Listed below are the formation energy and mean nearest-neighbour distance of 16 crystals of three elements, as calculated in VASP with r2SCAN. Unlike the other columns, the mean atomic mass is not calculated but is determined by the formula alone.

```
crystal            formation energy (eV/atom)  mean nearest-neighbour distance (Å)  mean atomic mass (u)
Zn3Sb2P4 (P-43m)                         0.19                                2.561                 62.62
Cu2Au3Sn (P1)                            0.00                                2.655                139.45
In2Ag9Sn (P-3m1)                        -0.01                                2.955                109.93
Mg14CdSb (P-6m2)                        -0.05                                3.125                 35.90
Ge3SnTe4 (Pmmm)                         -0.05                                3.003                105.88
AlGa2Sb3 (Cc)                           -0.24                                2.659                 88.62
In4Sb3As (P-43m)                        -0.26                                2.745                112.44
Ti2Si3C5 (R3m)                          -0.29                                1.926                 24.00
ZrTaSi4 (C2/m)                          -0.44                                2.530                 64.09
W3Mo5N8 (P-3m1)                         -0.46                                2.158                 71.46
ZnPtO2 (R-3m)                           -0.94                                1.962                 73.11
CuBiO2 (Immm)                           -0.95                                1.916                 76.13
Ta2Nb3N5 (R-3m)                         -1.09                                2.192                 71.07
Na2LiF6 (P321)                          -1.72                                2.092                 18.55
BaRuO3 (P6_3/mmc)                       -2.05                                2.165                 57.28
SrZrO2 (R3m)                            -2.66                                2.144                 52.71
```

In most cases, a larger mean nearest-neighbour distance is accompanied by a higher formation energy. Ta2Nb3N5 departs from this tendency: its mean nearest-neighbour distance is larger than that of Ti2Si3C5 (2.192 Å against 1.926 Å), yet its formation energy is lower (-1.09 eV/atom against -0.29 eV/atom). W3Mo5N8 and BaRuO3 have nearly the same mean nearest-neighbour distance (2.158 Å and 2.165 Å), yet their formation energy differs clearly (-0.46 eV/atom against -2.05 eV/atom).